# Data brief: mean nearest-neighbour distance, density of states near the Fermi level and density of crystals of three elements

Below are mean nearest-neighbour distance, density of states near the Fermi level and density of 8 crystals of three elements. None of the values is measured. They were computed in VASP 6.6.1 with OFR2. The formula determines the mean atomic mass. No calculation was involved.

```
crystal	mean nearest-neighbour distance (Å)	DOS within 0.2 eV of the Fermi level (states/eV per atom)	mean atomic mass (u)	density (g/cm³)
Lu3Sb2S (P-3m1)	2.87	0.252	133	9.13
Hf2Al3Pd (R-3m)	2.72	0.823	91	9.06
V2InN (P6_3/mmc)	2.22	0.760	58	7.42
ZrTi2O (Cmmm)	2.14	0.609	51	5.77
BaMgGa3 (I-4m2)	2.81	0.352	74	5.39
Sc3Sb2S (P-3m1)	2.78	0.336	68	5.13
Ti3PO2 (P-3m1)	2.20	0.724	34	5.03
TiAl5Rh (P4/mmm)	2.57	0.372	41	4.28
```

Sorting by mean atomic mass roughly sorts by mean nearest-neighbour distance too. The crystals with a higher mean atomic mass mostly show a larger mean nearest-neighbour distance. The trend fails for Hf2Al3Pd and BaMgGa3. By mean atomic mass, Hf2Al3Pd is ahead: 91 u against 74 u. By mean nearest-neighbour distance, the result is smaller for Hf2Al3Pd: 2.72 Å against 2.81 Å. The largest mean nearest-neighbour distance belongs to Lu3Sb2S, at 2.87 Å. The smallest belongs to ZrTi2O, at 2.14 Å.